The table below collects the densities of states near the Fermi level for 16 crystals of space group P4/mmm, computed with LDA in VASP. One thing to keep in mind is that the structures were relaxed beforehand with a different method, PBE. As for the mean atomic mass, that's read straight off the formula rather than computed.

```
crystal	DOS within 0.2 eV of the Fermi level (states/eV per atom)	mean atomic mass (u)
K2HgSnCl6	0.074	61.02
Cs2InAuI6	0.122	133.90
ZrTiC2	0.162	40.78
TaPb2BiO6	0.181	90.03
BaZn4Si3	0.233	60.39
TaSnPb2O6	0.295	81.01
ZnAgPt2	0.346	140.85
Zn5Ni4Ag	0.348	66.95
RbCu4S3	0.501	54.48
Mn2CoPd	0.612	68.81
BaCa4Si3	0.663	47.74
WMoSe6	0.788	94.20
Mn3Fe2Ni5	1.039	57.00
FeAuPd6	1.062	111.42
FeAgPd6	1.082	100.28
Nb2CuPt	1.109	111.11
```

Of all the crystals here, Nb2CuPt gives the highest density of states near the Fermi level, 1.109 states/eV per atom, and K2HgSnCl6 the lowest density of states near the Fermi level, 0.074 states/eV per atom. Sorting these crystals by density of states near the Fermi level tells us nothing clear about their mean atomic mass. A pair worth pointing out is ZnAgPt2 and Zn5Ni4Ag, whose density of states near the Fermi level is nearly equal at 0.346 states/eV per atom and 0.348 states/eV per atom while their mean atomic mass clearly isn't, at 140.85 u and 66.95 u.